The following table gives calculated outward shift of the neighbours and maximum shift of a host atom for 11 gallium vacancies. The calculations used PET-OMat-S as implemented in UPET 0.3.1.

| crystal | crystal structure | defect | mean outward shift of neighbours (Å) | max. shift of a host atom (Å) |
|---|---|---|---|---|
| Ga2CO | P3m1 | Ga vacancy (next to 3 C and 1 O), cell of 35 atoms | 0.1 | 0.14 |
| Ga4InP5 | R3m | Ga vacancy (site 2 of 4), cell of 29 atoms | −0.1 | 0.19 |
| YGa2 | P6/mmm | Ga vacancy, cell of 23 atoms | −0.2 | 0.22 |
| Ga3InO6 | R3 | Ga vacancy (site 2 of 3), cell of 39 atoms | 0.2 | 0.23 |
| GaAs | I-4m2 | Ga vacancy, −2% biaxial strain in the (001) plane, cell of 31 atoms | −0.3 | 0.28 |
| Ga2InN3 | I-4m2 | Ga vacancy, +2% biaxial strain in the (001) plane, cell of 29 atoms | 0.3 | 0.32 |
| Ga5InSb4As2 | P3m1 | Ga vacancy (site 4 of 5), cell of 35 atoms | −0.3 | 0.38 |
| Ga4Sb3As | R3m | Ga vacancy (site 3 of 4), cell of 31 atoms | −0.3 | 0.38 |
| Ga2InSb3 | Imm2 | Ga vacancy, cell of 29 atoms | −0.3 | 0.39 |
| Al2Ga3SbAs4 | R3m | Ga vacancy (site 1 of 3), cell of 29 atoms | −0.4 | 0.42 |
| Ga2S3 | Cc | Ga vacancy (site 1 of 2), cell of 29 atoms | −0.3 | 1.31 |

In most pairs of crystals, the one whose outward shift of the neighbours is larger has the smaller maximum shift of a host atom. The Ga vacancy in Ga2InN3 has a larger outward shift of the neighbours than the Ga vacancy in Ga4InP5 (0.3 Å against −0.1 Å), yet its maximum shift of a host atom is larger, at 0.32 Å against 0.19 Å. The Ga vacancy in Ga2InN3 shows the largest outward shift of the neighbours in the table (0.3 Å), while the Ga vacancy in Al2Ga3SbAs4 shows the smallest outward shift of the neighbours (−0.4 Å). The mean outward shift of the neighbours is −0.3 Å for the 4 crystals that contain antimony and 0.0 Å for all other crystals in the table.